For this exercise we calculated the ionisation energy, band gap and electron affinity of 13 films that contain selenium with HSE06@PBE, using GPAW 26.7.0, and collected the results in the table. Keep in mind that the geometries come from a PBE relaxation carried out beforehand.

| crystal | crystal structure | film | ionisation energy (eV) | band gap (eV) | electron affinity (eV) |
|---|---|---|---|---|---|
| MgCdSeS(11-20) | R3m | 8.4 Å | 6.8 | 3.03 | 3.78 |
| MgCd2SeS2(11-20) | P3m1 | 8.4 Å | 6.8 | 2.84 | 3.94 |
| ZnCdSeS(11-20) | R3m | 4.1 Å | 6.7 | 3.18 | 3.50 |
| MgCdSe2(11-20) | P3m1 | 6.5 Å | 6.6 | 2.98 | 3.59 |
| Zn2CdSeS2(100) | Imm2 | 6.0 Å | 6.5 | 2.84 | 3.68 |
| Cd2HgSeS2(11-20) | P3m1 | 8.6 Å | 6.4 | 1.97 | 4.42 |
| CdSe(10-10) | wurtzite | 3.8 Å | 6.2 | 2.47 | 3.75 |
| BeCd2Se2S(010) | Imm2 | 6.1 Å | 5.7 | 2.17 | 3.57 |
| AgSbTeSe(11-20) | P3m1 | 4.2 Å | 5.5 | 2.38 | 3.16 |
| Hg3Te2Se(110) | – | 14 Å, Se at the surface | 5.5 | 0.50 | 5.01 |
| GaInTeSe(100) | C2 | 12.7 Å | 5.4 | 1.26 | 4.15 |
| SrSnSe2(11-20) | R-3m | 4.4 Å | 4.9 | 2.69 | 2.20 |
| SnPbTeSe(11-20) | R3m | 8.9 Å | 4.9 | 1.25 | 3.63 |

If we take only the 8 crystals that contain cadmium, we find a mean ionisation energy of 6.5 eV, compared with 5.2 eV for all others. Crystals with a higher ionisation energy mostly have a larger band gap as well, although this is a tendency rather than a strict rule. Compare Cd2HgSeS2(11-20) with SrSnSe2(11-20). Although Cd2HgSeS2(11-20) has the higher ionisation energy of the two (6.4 eV against 4.9 eV), its band gap of 1.97 eV is smaller than the 2.69 eV of SrSnSe2(11-20).